### Calculated outward shift of the neighbours and maximum shift of a host atom of point defects in crystals that contain germanium

For 10 point defects in crystals that contain germanium we compute the outward shift of the neighbours and maximum shift of a host atom with PET-OMat-S in UPET. The table gives the values.

| crystal | crystal structure | defect | mean outward shift of neighbours (Å) | max. shift of a host atom (Å) |
|---|---|---|---|---|
| Si5GeC4 | Cm | Si vacancy (site 4 of 5), cell of 29 atoms | 0.4 | 0.78 |
| Si4Ge2SnC3 | P3m1 | Ge-on-C antisite (site 2 of 3), cell of 30 atoms | 0.3 | 0.49 |
| Si5GeN8 | Pm | N vacancy (site 6 of 8), cell of 27 atoms | 0.0 | 0.04 |
| Fe3Ge | Cu3Au type | Fe vacancy, cell of 31 atoms | 0.0 | 0.04 |
| Si3Ge4Sn | R3m | Si-on-Sn antisite, cell of 32 atoms | −0.2 | 0.18 |
| GeSnS4 | – | S vacancy, sheet, cell of 23 atoms | −0.2 | 0.36 |
| SiGe2 | P3m1 | Ge vacancy (site 7 of 8), cell of 47 atoms | −0.2 | 0.21 |
| GePb2 | I-4m2 | Ge-on-Pb antisite (next to 2 Ge and 2 Pb), cell of 30 atoms | −0.2 | 0.24 |
| SiGe11 | P3m1 | Ge vacancy (site 4 of 11), cell of 35 atoms | −0.3 | 0.38 |
| SiGe4 | C2/m | Ge vacancy (site 4 of 4), cell of 29 atoms | −0.3 | 0.36 |

Comparing the maximum shift of a host atom with the outward shift of the neighbours, we see no consistent pattern.